**Density, lattice parameter a and band gap of crystals with the zinc-blende structure**

We calculated density, lattice parameter a and band gap for 7 crystals with the zinc-blende structure with PBE, using CP2K. The table gives the results. Unlike the other columns, the mean atomic mass comes from the formula alone.

```
crystal  density (g/cm³)  a (Å)  band gap (eV)  mean atomic mass (u)
CaTe               3.140  7.079           2.88                 83.84
AlN                3.197  4.396           3.31                 20.49
BN                 3.449  3.628           4.52                 12.41
ZrC                5.163  5.102           0.47                 51.62
GaN                5.836  4.568           1.45                 41.87
BSb                5.944  5.291           0.81                 66.28
InN                6.551  5.074           0.00                 64.41
```

The band gap is largest for BN, at 4.52 eV, and smallest for InN, at 0.00 eV. In most cases, the band gap decreases as the density increases.

One exception is BN compared with CaTe: its density is higher (3.449 g/cm³ against 3.140 g/cm³), but its band gap is larger (4.52 eV against 2.88 eV). Replacing one element by the next in its group lowers the band gap each time: BN 4.52 eV, AlN 3.31 eV, GaN 1.45 eV, InN 0.00 eV.